## Density of states near the Fermi level, volume per atom and electron–phonon coupling constant of crystals that contain tantalum

This memo covers 12 crystals that contain tantalum. For each one the table gives the density of states near the Fermi level, volume per atom and electron–phonon coupling constant, calculated with r2SCAN in the unnamed plane-wave code.

| crystal | DOS within 0.2 eV of the Fermi level (states/eV per atom) | volume per atom (Å³) | electron–phonon coupling λ |
|---|---|---|---|
| TaWMo2N4 (Pmm2) | 0.5 | 10.284 | 1.1 |
| TaC (rock salt) | 0.3 | 11.105 | 1.0 |
| HfTaNbC3 (Imm2) | 0.3 | 11.561 | 0.7 |
| Ta2Nb2CN (P3m1) | 0.4 | 13.729 | 0.5 |
| Ta2C (Pnnm) | 0.2 | 13.773 | 0.2 |
| TaAlMoC (P-6m2) | 0.4 | 13.790 | 0.4 |
| TaCuIr2 (P4/mmm) | 0.2 | 14.346 | 0.1 |
| Ta2WMoP4 (Pmm2) | 0.4 | 15.105 | 0.3 |
| HfTaAlC (P-6m2) | 0.3 | 15.248 | 0.3 |
| TaSiGe (I4mm) | 0.3 | 15.297 | 0.3 |
| TaWMo2 (F-43m) | 0.4 | 16.192 | 0.2 |
| TaW2Mo (F-43m) | 0.4 | 16.240 | 0.2 |

Of all entries, TaWMo2N4 shows the largest electron–phonon coupling constant (1.1), while TaCuIr2 shows the smallest electron–phonon coupling constant (0.1). I see a tendency for the electron–phonon coupling constant to run against the volume per atom: where the volume per atom is larger, the electron–phonon coupling constant is mostly smaller. Not every crystal fits. Compared with Ta2C, Ta2WMoP4 has a larger volume per atom (15.105 Å³ versus 13.773 Å³) but a larger electron–phonon coupling constant (0.3 versus 0.2).

Some of these crystals exist only on paper, and calculations like these do not show which of them can be made.